## Mean nearest-neighbour distance and minimum direct gap of crystals of space group Imma

The table lists the mean nearest-neighbour distance and minimum direct gap of 7 crystals of space group Imma, calculated with PBE in Quantum ESPRESSO.

| crystal | mean nearest-neighbour distance (Å) | minimum direct gap (eV) |
|---|---|---|
| Ge2SnN4 | 1.9822 | 0.5 |
| SrSnO3 | 2.1723 | 1.7 |
| Y2TaBiO7 | 2.1226 | 2.2 |
| Mg2SnO4 | 2.0412 | 2.6 |
| Y2BiSbO7 | 2.1369 | 2.8 |
| LaGaO3 | 2.0791 | 3.4 |
| LaAlO3 | 2.0328 | 3.9 |

We find no clear pattern between the mean nearest-neighbour distance and the minimum direct gap in these crystals. The mean nearest-neighbour distance ranges from 1.9822 Å for Ge2SnN4 to 2.1723 Å for SrSnO3.